## Table of volume per atom and lattice parameter c for crystals of space group Pnma that contain arsenic

Listed are 10 crystals of space group Pnma that contain arsenic. For each, volume per atom and lattice parameter c were calculated with PBE, using the unnamed plane-wave code.

| crystal | volume per atom (Å³) | c (Å) |
|---|---|---|
| LiFeAsO4 | 11.5 | 4.9264 |
| LiMnAsO4 | 12.0 | 4.9744 |
| NaFeAsO4 | 12.7 | 5.2085 |
| NaMnAsO4 | 13.2 | 5.2335 |
| NaCaAsO4 | 14.8 | 5.3011 |
| NaCdAsO4 | 14.3 | 5.3100 |
| CuAsS | 19.9 | 5.4632 |
| CoAs | 13.5 | 5.8597 |
| CrAs | 15.9 | 6.2727 |
| MnCuAs | 14.7 | 7.5868 |

Among the crystals listed, volume per atom is largest for CuAsS and smallest for LiFeAsO4, with 19.9 Å³ and 11.5 Å³ respectively. A larger volume per atom mostly goes with a larger lattice parameter c. One exception: volume per atom is 14.8 Å³ for NaCaAsO4 and 13.5 Å³ for CoAs, while lattice parameter c is 5.3011 Å for NaCaAsO4 and 5.8597 Å for CoAs, so the lattice parameter c of NaCaAsO4 is smaller despite its larger volume per atom. Another case: CuAsS has a larger volume per atom than MnCuAs (19.9 Å³ vs. 14.7 Å³), while the lattice parameter c of CuAsS (5.4632 Å) is smaller than that of MnCuAs (7.5868 Å).